**Volume per atom and net spin moment per atom of crystals that contain europium**

Calculated values of volume per atom and net spin moment per atom are given for 15 crystals that contain europium. The calculations used PBE+U in VASP 6.6.1.

| crystal | volume per atom (Å³) | net moment per atom (μB) |
|---|---|---|
| EuOs4B4 (P4_2/n) | 13.0 | 0.720 |
| EuCo2C2 (I4/mcm) | 15.6 | 1.406 |
| EuRh2SiP (I4/mmm) | 17.4 | 0.000 |
| Eu4Ga16Co3 (P4/mmm) | 18.7 | 0.000 |
| Eu2AlIr4Si4 (Cmcm) | 18.8 | 0.000 |
| Ba8EuB6N12 (Pm-3m) | 19.0 | 0.259 |
| EuRuSi (Pnma) | 19.2 | 2.354 |
| EuCu2Sb2 (P4/nmm) | 22.7 | 1.400 |
| EuCdAu2Ge (P4/nmm) | 23.6 | 0.000 |
| Eu6Ag6As17 (I-43m) | 24.6 | 1.454 |
| EuZn3Sn8 (I4_1/amd) | 27.0 | 0.000 |
| Na4Eu2GeAs4 (Cc) | 27.3 | 0.636 |
| Eu2AlHg6 (C2/m) | 27.3 | 1.598 |
| Rb2EuIn7 (Cmcm) | 32.3 | 0.000 |
| Ba2EuBr6 (P4_2/mnm) | 44.4 | 0.778 |

Sorting by volume per atom does not bring the net spin moment per atom into any clear order. Ba8EuB6N12 and EuRuSi have nearly the same volume per atom (19.0 Å³ and 19.2 Å³) but clearly different net spin moment per atom: 0.259 μB against 2.354 μB.